Computed values of Fermi velocity and density for crystals that contain palladium

The table lists the Fermi velocity and density of 6 crystals that contain palladium, calculated with revPBE in Quantum ESPRESSO. The mean atomic mass requires no calculation of the crystal. It follows from the formula alone.

| crystal | structure | mean Fermi velocity (×10⁵ m/s) | density (g/cm³) | mean atomic mass (u) |
|---|---|---|---|---|
| Zn2AlPd | F-43m | 12.62 | 7.332 | 66.0 |
| Mg2AlPd | F-43m | 10.35 | 4.383 | 45.5 |
| AlPd | CsCl type | 9.85 | 7.507 | 66.7 |
| Li2InPd | F-43m | 8.62 | 5.777 | 58.8 |
| Li2AlPd | F-43m | 8.39 | 4.197 | 36.8 |
| FePd3 | Cu3Au type | 3.16 | 10.371 | 93.8 |

Of the crystals in the table, FePd3 has the highest density, 10.371 g/cm³, and Li2AlPd the lowest density, 4.197 g/cm³. Sorted by mean atomic mass, the crystals stand in exactly the same order as sorted by density, without exception.